**Calculated formation energy, density and volume per atom for crystals that contain oxygen**

Below are the formation energy, density and volume per atom of 9 crystals that contain oxygen, all calculated with TPSS in VASP.

```json
[
  {"crystal": "SnO2 (Fd-3m)", "formation energy (eV/atom)": -1.23, "density (g/cm³)": 2.8, "volume per atom (Å³)": 29.718},
  {"crystal": "SnSO3 (P2_1/m)", "formation energy (eV/atom)": -1.19, "density (g/cm³)": 4.2, "volume per atom (Å³)": 15.892},
  {"crystal": "VO2 (P4_2/mnm)", "formation energy (eV/atom)": -2.32, "density (g/cm³)": 4.7, "volume per atom (Å³)": 9.835},
  {"crystal": "SrTiO3 (R-3c)", "formation energy (eV/atom)": -3.23, "density (g/cm³)": 5.0, "volume per atom (Å³)": 12.107},
  {"crystal": "Ba3GaO (Pm-3m)", "formation energy (eV/atom)": -1.20, "density (g/cm³)": 5.2, "volume per atom (Å³)": 31.817},
  {"crystal": "Y4HfTi2SnO14 (C2/m)", "formation energy (eV/atom)": -3.28, "density (g/cm³)": 5.9, "volume per atom (Å³)": 12.434},
  {"crystal": "SnO2 (Pbca)", "formation energy (eV/atom)": -1.67, "density (g/cm³)": 6.4, "volume per atom (Å³)": 13.074},
  {"crystal": "WO3 (ReO3 type)", "formation energy (eV/atom)": -2.05, "density (g/cm³)": 6.8, "volume per atom (Å³)": 14.052},
  {"crystal": "Ta2O5 (Cmmm)", "formation energy (eV/atom)": -2.82, "density (g/cm³)": 7.4, "volume per atom (Å³)": 14.103}
]
```

Looking at formation energy, SnSO3 comes out highest at -1.19 eV/atom and Y4HfTi2SnO14 lowest at -3.28 eV/atom. On the whole, the volume per atom rises with the formation energy in this table. Against this, VO2 has a higher formation energy than Y4HfTi2SnO14 (-2.32 eV/atom against -3.28 eV/atom), while its volume per atom is smaller: 9.835 Å³ against 12.434 Å³. Although SnSO3 and Ba3GaO are nearly matched in formation energy (-1.19 eV/atom and -1.20 eV/atom), their volume per atom is quite different, 15.892 Å³ for SnSO3 and 31.817 Å³ for Ba3GaO.